Bulk modulus, elastic constant C11 and elastic constant C44 across crystals of four elements

For 9 crystals of four elements, bulk modulus, elastic constant C11 and elastic constant C44 were calculated with PET-MAD-S 1.6, using UPET 0.3.1. The results are tabulated below. The mass column is derived from the formula alone.

| crystal | bulk modulus (GPa) | mean atomic mass (u) | C11 (GPa) | C44 (GPa) |
|---|---|---|---|---|
| BaPd2TeC (P4mm) | 64.28 | 97.96 | 95.32 | 23.45 |
| Ta3WMo4N4 (P4mm) | 256.24 | 97.21 | 437.81 | 127.57 |
| Cs2LiAsBr6 (P4/mmm) | 18.45 | 82.71 | 44.02 | 10.36 |
| BaSrLi2Br6 (P4/mmm) | 31.90 | 71.83 | 56.18 | 18.41 |
| Cs2GeSnCl6 (P4/mmm) | 26.32 | 66.99 | 54.14 | 8.52 |
| KSr2AsCl2 (P-6m2) | 26.50 | 60.03 | 42.82 | 11.47 |
| Zr2Nb2C3N (R-3m) | 235.61 | 52.29 | 433.81 | 169.16 |
| Mg3Be2Se4S (I-4m2) | 58.26 | 43.89 | 104.20 | 29.24 |
| NaLiCo2O4 (R-3m) | 149.27 | 26.47 | 340.51 | 65.72 |

As a rule, the bulk modulus is higher in crystals whose elastic constant C11 is higher. Cs2LiAsBr6 and KSr2AsCl2 go against this tendency. Cs2LiAsBr6 has the higher elastic constant C11 (44.02 GPa against 42.82 GPa), yet its bulk modulus is lower: 18.45 GPa against 26.50 GPa. The highest elastic constant C11 in the table belongs to Ta3WMo4N4 (437.81 GPa), the lowest to KSr2AsCl2 (42.82 GPa).